The following table reports calculated Debye temperature and volume per atom for 13 crystals of space group P4/nmm. The calculations were made with PBEsol, and GPAW was used throughout.

```
crystal  elastic Debye temperature (K)  volume per atom (Å³)
KCdBi                            137.7                  32.8
KMgSb                            227.5                  31.0
RbLiSe                           221.1                  25.8
KCdP                             250.2                  24.9
BaHgAsF                          179.4                  22.8
Mg4SiGe                          485.9                  21.3
NaMnAs                           316.1                  19.0
NaCuSe                           266.7                  18.5
Li6SbAs                          403.1                  15.8
MoO3                             564.4                  14.0
CoAg                             325.6                  13.7
TaRuN                            502.7                  11.8
VRuN                             681.5                  10.3
```

The Debye temperature generally decreases as the volume per atom increases. Where the volume per atom is larger, the Debye temperature is for the most part lower. Compare KMgSb and BaHgAsF: the volume per atom is larger for KMgSb (31.0 Å³ against 22.8 Å³), whereas the Debye temperature of KMgSb is higher (227.5 K against 179.4 K). This does not follow the tendency.